Here are 14 sheets that contain tungsten with their layer spacing, mean nearest-neighbour distance and energy above the bulk. These values come from SevenNet-l3i5+D3(BJ) calculations run in SevenNet 0.13.0.

| crystal | form | layer spacing (Å) | mean nearest-neighbour distance (Å) | energy above the bulk (J/m²) |
|---|---|---|---|---|
| W2Se3S | 2 layers | 6.37 | 2.478 | 0.53 |
| WSeS | 4 layers | 6.23 | 2.454 | 0.54 |
| WMoS4 | 2 layers | 6.03 | 2.404 | 0.56 |
| WS2 | 3 layers | 6.05 | 2.410 | 0.56 |
| WMo2S6 | 2 layers | 5.98 | 2.401 | 0.57 |
| WMoSe2S2 | 2 layers | 6.20 | 2.452 | 0.57 |
| W2MoS6 | 2 layers | 5.95 | 2.402 | 0.57 |
| WMoSe4 | 2 layers | 6.34 | 2.535 | 0.58 |
| WMo2Se3S3 | 2 layers | 6.10 | 2.448 | 0.58 |
| W3MoSe2S6 | 2 layers | 6.04 | 2.427 | 0.58 |
| WSe2 | 3 layers | 6.33 | 2.539 | 0.59 |
| W4Se7S | 2 layers | 6.28 | 2.499 | 0.59 |
| WMoTeSe3 | 2 layers | 6.44 | 2.568 | 0.64 |
| V2WMoO10 | 2 layers | 4.29 | 1.752 | 0.77 |

Mean nearest-neighbour distance and layer spacing broadly move in the same direction in this set: a larger mean nearest-neighbour distance tends to come with a larger layer spacing. For WSe2 and W2Se3S, the mean nearest-neighbour distance is 2.539 Å and 2.478 Å, and the layer spacing is 6.33 Å and 6.37 Å. Here the crystal with the larger mean nearest-neighbour distance has the smaller layer spacing, against the tendency. Averaged over the 9 crystals that contain selenium, the layer spacing comes to 6.26 Å, compared with 5.66 Å for the remaining ones. The largest layer spacing in the table belongs to WMoTeSe3 (6.44 Å). The smallest belongs to V2WMoO10 (4.29 Å).